# A table of maximum atomic spin moment and formation energy for crystals of space group C2/m

Using VASP 6.6.1 with PBE+U, I calculated the maximum atomic spin moment and formation energy of 17 crystals of space group C2/m, and these are the values. I list the mean atomic mass for reference. It comes from the formula, not from the calculations.

| crystal | max. spin moment of an atom (μB) | mean atomic mass (u) | formation energy (eV/atom) |
|---|---|---|---|
| K2Ta6VO18 | 1.0 | 55.66 | -3.171 |
| RbKCrF5 | 2.9 | 33.94 | -3.116 |
| Li3Ti4Cr2O13 | 2.6 | 23.83 | -2.839 |
| Ti2Mn2O7 | 3.9 | 28.87 | -2.742 |
| Li4V3FeO8 | 4.2 | 22.78 | -2.365 |
| V7SbO12 | 2.0 | 33.52 | -2.255 |
| V3CrCuO10 | 2.5 | 28.56 | -2.035 |
| V4Co3AgO12 | 2.6 | 34.02 | -1.873 |
| Cr2As2O7 | 3.8 | 33.26 | -1.818 |
| Mn3TlFe4O12 | 4.3 | 39.23 | -1.667 |
| K2CoTe2O6 | 2.7 | 44.39 | -1.648 |
| MnCo4SbO8 | 3.9 | 38.60 | -1.633 |
| K2CoSe2O6 | 2.7 | 35.55 | -1.620 |
| Cs2K2Fe3O6 | 3.7 | 46.73 | -1.598 |
| Li2Ni2SeO6 | 1.8 | 27.84 | -1.561 |
| RbK7Mn2O6 | 4.4 | 35.31 | -1.465 |
| Li3Ni4CuO8 | 1.7 | 27.95 | -1.407 |

Knowing the mean atomic mass of a crystal here says little about its formation energy. At the top of the range in formation energy is Li3Ni4CuO8 with -1.407 eV/atom, at the bottom K2Ta6VO18 with -3.171 eV/atom. With a mean atomic mass of 28.87 u for Ti2Mn2O7 and 28.56 u for V3CrCuO10, the two are close, yet the formation energy differs clearly: -2.742 eV/atom against -2.035 eV/atom. For the 4 crystals that contain chromium, the formation energy averages -2.452 eV/atom, while the others average -1.923 eV/atom.